Let us work through a set of 11 crystals that contain yttrium. Their static permittivity and density were calculated with the unnamed plane-wave code at the r2SCAN level and are listed below.

```
crystal	structure	static relative permittivity	density (g/cm³)
YScIn2N4	R-3m	41.8	6.810
Na3Y2ScO6	C2/m	14.7	4.104
NaYSe2	R-3m	12.8	4.377
YGa2N3	P3m1	12.5	5.535
La2YCu3O6	C2/m	11.8	5.280
Y2ScCu2AgO6	C2	11.5	5.177
Y2ScCu3O6	C2/m	11.2	4.893
YAl2N3	P3m1	11.2	3.997
YScSi2O7	C2	9.6	3.751
Y2Si2O7	P2_1/m	9.3	4.064
LiYS2	I-42d	7.0	2.599
```

If we sort by density, YScIn2N4 comes out on top with 6.810 g/cm³ and LiYS2 ends up last with 2.599 g/cm³. As a rule, density and static permittivity move together in this table. A higher density tends to come with a higher static permittivity, though not in every case. A departure from this is found for La2YCu3O6 and Na3Y2ScO6. Although the density of La2YCu3O6 is higher (5.280 g/cm³ versus 4.104 g/cm³), its static permittivity is lower (11.8 versus 14.7). The 3 crystals that contain nitrogen have a mean density of 5.447 g/cm³. For the others, the mean is 4.281 g/cm³.